Listed below are 11 crystals that contain niobium with their shear modulus and longitudinal speed of sound, as obtained from PET-OMat-S calculations in UPET 0.3.1. The mean atomic mass is not a calculated result. It follows from the chemical formula.

```
crystal      structure  mean atomic mass (u)  shear modulus (GPa)  longitudinal speed of sound (km/s)
NbW2MoSi8         Cmmm                  65.1                150.0                                 7.2
Zr2NbCN2          P3m1                  52.6                139.0                                 7.7
HfTiNbN3         P-3m1                  60.2                131.8                                 6.9
NbReW2            P4mm                 161.7                128.7                                 5.2
NbWSi2Ge2         Cmmm                  79.7                125.4                                 6.2
Nb4CrCN4           R3m                  49.2                118.5                                 7.2
Hf2Nb3N5          R-3m                  70.6                 98.2                                 6.2
HfNb6N7           R-3m                  59.6                 94.6                                 6.7
NbOs2      cubic Laves                 157.8                 93.2                                 5.1
NbCuRhRu          P4mm                  90.1                 71.2                                 5.4
TaNb2             Fmmm                 122.3                 13.8                                 4.2
```

Where the mean atomic mass is higher, the longitudinal speed of sound is mostly lower. Against the trend, NbW2MoSi8, although its mean atomic mass (65.1 u) is higher than that of HfNb6N7 (59.6 u), has a longitudinal speed of sound of 7.2 km/s, which is higher than the 6.7 km/s of HfNb6N7.

Mean atomic mass: 161.7 u (NbReW2) against 122.3 u (TaNb2). Longitudinal speed of sound: 5.2 km/s (NbReW2) against 4.2 km/s (TaNb2). Here too the mean atomic mass of NbReW2 is higher and its longitudinal speed of sound is higher, contrary to the tendency. Of all entries, Zr2NbCN2 has the highest longitudinal speed of sound, 7.7 km/s, and TaNb2 the lowest longitudinal speed of sound, 4.2 km/s.